# Crystals that contain zirconium: Young's modulus and bulk modulus

This section collects Young's modulus and bulk modulus for 18 crystals that contain zirconium. The values are results of MACE-MPA-0 calculations carried out with MACE.

```
crystal,structure,Young's modulus (GPa),bulk modulus (GPa)
ZrNbO4,R-3m,226,259.59
Zr2HfTiSi4O16,C2,232,208.59
ZrHf3AsC3,Pmmm,307,193.20
ZrHf2Sn3N8,P1,60,75.18
ZrTiN2,P4/mmm,322,254.22
ZrHf3Te2S2O4,P1,92,113.11
ZrHfGe2O8,I-4,237,210.30
ZrN,NiAs type,342,226.48
ZrGeO4,Cmmm,248,196.30
Ba2ZrSnSe6,P4/mmm,33,40.50
ZrTiCN,P4/mmm,409,251.68
Zr4Al3Ga,Pmmm,143,107.53
ZrPt8,I4/mmm,202,240.05
Zr3NiSi4,Pm,143,125.01
Zr2TiNbSi4,Pm,246,160.50
ZrHfSiSnO8,Pmmm,242,208.09
ZrTaAlC,P3m1,228,151.72
Zr3HfO8,P2,174,155.17
```

The Young's modulus and the bulk modulus tend to rise together: a higher Young's modulus usually comes with a higher bulk modulus. An exception is found in ZrHf3AsC3 and ZrNbO4. The Young's modulus is 307 GPa for ZrHf3AsC3 and 226 GPa for ZrNbO4, so ZrHf3AsC3 has the higher Young's modulus, while its bulk modulus, 193.20 GPa, is lower than that of ZrNbO4, 259.59 GPa.

A further exception appears for Zr2TiNbSi4 and ZrPt8. Here Zr2TiNbSi4 has a higher Young's modulus, 246 GPa compared with 202 GPa, but a bulk modulus that is lower, 160.50 GPa compared with 240.05 GPa. ZrNbO4 and ZrTaAlC have nearly the same Young's modulus (226 GPa and 228 GPa), but their bulk modulus differs clearly: 259.59 GPa against 151.72 GPa.